Summary of density and mean nearest-neighbour distance for crystals that contain cadmium

The following table gives density and mean nearest-neighbour distance for 16 crystals that contain cadmium. These are calculated values, obtained with SevenNet at the SevenNet-l3i5+D3(BJ) level. The mean atomic mass column comes from the formula alone and involves no calculation.

| crystal | structure | density (g/cm³) | mean atomic mass (u) | mean nearest-neighbour distance (Å) |
|---|---|---|---|---|
| Cd3TeSe2 | Cmc2_1 | 5.626 | 103.80 | 2.6818 |
| Cd2GeSnO6 | R3 | 7.314 | 51.22 | 1.9991 |
| CsCdCl3 | cubic perovskite | 3.993 | 70.33 | 2.8526 |
| MgCdO2 | P-4m2 | 4.943 | 42.18 | 2.0470 |
| MgZnCdO3 | P2_1/m | 6.383 | 41.68 | 2.1444 |
| MgCdSn2O6 | R3 | 6.341 | 47.01 | 2.0811 |
| CdCl2 | R-3m | 4.081 | 61.10 | 2.6553 |
| LiCdN | P2_1/c | 5.503 | 44.45 | 2.0798 |
| Mg3CdO4 | P-43m | 3.967 | 31.17 | 2.0176 |
| CdGeO3 | R-3c | 7.292 | 46.61 | 1.9874 |
| CdSiAs2 | I-42d | 5.056 | 72.58 | 2.4331 |
| Zn4CdSe5 | R3m | 5.357 | 76.88 | 2.4698 |
| Cd5HgSe6 | Cm | 5.915 | 103.04 | 2.6535 |
| CdSnO3 | R-3 | 6.959 | 55.82 | 2.1064 |
| Zn4CdSe4S | Imm2 | 5.175 | 72.19 | 2.4262 |
| CdHgTeSe | R3m | 6.736 | 129.89 | 2.7008 |

A higher mean atomic mass tends to go with a larger mean nearest-neighbour distance, although not in every case. This does not hold for every pair. Cd2GeSnO6 has the higher mean atomic mass (51.22 u against 41.68 u for MgZnCdO3), yet its mean nearest-neighbour distance is smaller: 1.9991 Å against 2.1444 Å. The comparison of Cd5HgSe6 with CsCdCl3 also runs counter to the pattern. The mean atomic mass is higher for Cd5HgSe6 (103.04 u against 70.33 u), whereas the mean nearest-neighbour distance of Cd5HgSe6 is smaller (2.6535 Å against 2.8526 Å). The mean nearest-neighbour distance ranges from 1.9874 Å for CdGeO3 to 2.8526 Å for CsCdCl3.